Listed below are 11 films with (001) faces together with their density of states near the Fermi level and work function. Each value comes from a calculation with r2SCAN in VASP 6.6.1. The crystal structures had been relaxed with PBE before these calculations were run.

```
crystal        crystal structure    film  DOS within 0.2 eV of the Fermi level (states/eV per atom)  work function (eV)
AuSb2(001)                  Pa-3   6.8 Å                                                      0.613                4.67
HfC(001)               rock salt   9.3 Å                                                      0.125                4.01
TiGe2(001)                  Fddd  11.0 Å                                                      0.688                4.16
AlCu(001)                   Pmmn  10.3 Å                                                      0.326                4.28
NiAs2(001)                  Pa-3  11.6 Å                                                      0.211                4.90
CoNi2Si6(001)               Immm  11.4 Å                                                      0.203                4.92
Hf2Cu(001)                I4/mmm   5.6 Å                                                      2.129                3.80
Al3Ag2(001)                 C2/m  15.0 Å                                                      0.374                4.36
LaNiBN(001)               P4/nmm  14.9 Å                                                      0.528                2.17
Co3NiSi4(001)               P2_1   8.9 Å                                                      0.477                4.73
Pt(001)                      fcc   4.0 Å                                                      1.864                5.83
```

At the upper end of the work function values is Pt(001), with 5.83 eV. At the lower end is LaNiBN(001), with 2.17 eV. The work function does not follow the density of states near the Fermi level in any clear way across this set.